This entry collects the change in volume per atom and distance to the site's neighbours of 9 tin-doped crystals that contain nitrogen. The values are results of GFN1-xTB calculations performed with tblite 0.8.0.

```
crystal     crystal structure                                                                defect  change in volume (%)  mean distance to neighbours (Å)
BN                zinc blende                                            Sn-doped, cell of 54 atoms                   5.6                             2.01
Si5GeN8                  R-3m                                            Sn-doped, cell of 28 atoms                   1.6                             2.10
Al2Ga4As5N                 Pm                                            Sn-doped, cell of 24 atoms                   1.0                             2.59
Al6As3P2N                P31m                                            Sn-doped, cell of 36 atoms                   0.0                             2.30
TiN                    I4/mmm  Sn-doped, +2.25% biaxial strain in the (001) plane, cell of 32 atoms                  -0.9                             2.15
Ti4CN                    Cmmm                                            Sn-doped, cell of 24 atoms                  -1.4                             2.29
Ti5CN4                   I4/m                                            Sn-doped, cell of 30 atoms                  -2.1                             2.12
Ti3CN2                  P-3m1                                            Sn-doped, cell of 24 atoms                  -2.2                             2.13
In6As5N                  P31m                                            Sn-doped, cell of 36 atoms                  -2.2                             2.15
```

A similar distance to the site's neighbours, 2.10 Å for Sn-doped Si5GeN8 and 2.12 Å for Sn-doped Ti5CN4, is accompanied here by a distinct difference in change in volume per atom, 1.6 % as compared with -2.1 %. No clear relation between the distance to the site's neighbours and the change in volume per atom can be discerned in this table. A mean change in volume per atom of -1.7 % is found for the 4 crystals that contain titanium, and one of 1.2 % for all other crystals in the table.